Computed band gaps for crystals that contain scandium

This brief covers 11 crystals that contain scandium. Their band gaps, as listed in the table, were calculated with LDA in FLEUR. The geometries were not optimised in these runs but taken from relaxations performed with PBEsol. The mean atomic mass is not a calculated result but follows directly from the chemical formula.

| crystal | mean atomic mass (u) | band gap (eV) |
|---|---|---|
| LaScO3 (Pnma) | 46.4 | 3.87 |
| YScIn2N4 (R-3m) | 52.4 | 0.98 |
| Sc2InN3 (P-3m1) | 41.1 | 0.93 |
| ScPtSb (half-Heusler) | 120.6 | 0.68 |
| ScAlN2 (Cm) | 25.0 | 0.42 |
| Sc4GaN5 (C2/m) | 32.0 | 0.31 |
| Sc2ZnS4 (spinel) | 40.5 | 0.30 |
| ScPt (CsCl type) | 120.0 | 0.00 |
| ScSi (Cmcm) | 36.5 | 0.00 |
| ScSe (NiAs type) | 62.0 | 0.00 |
| ScRu (CsCl type) | 73.0 | 0.00 |

No clear relation between band gap and mean atomic mass is evident in this table.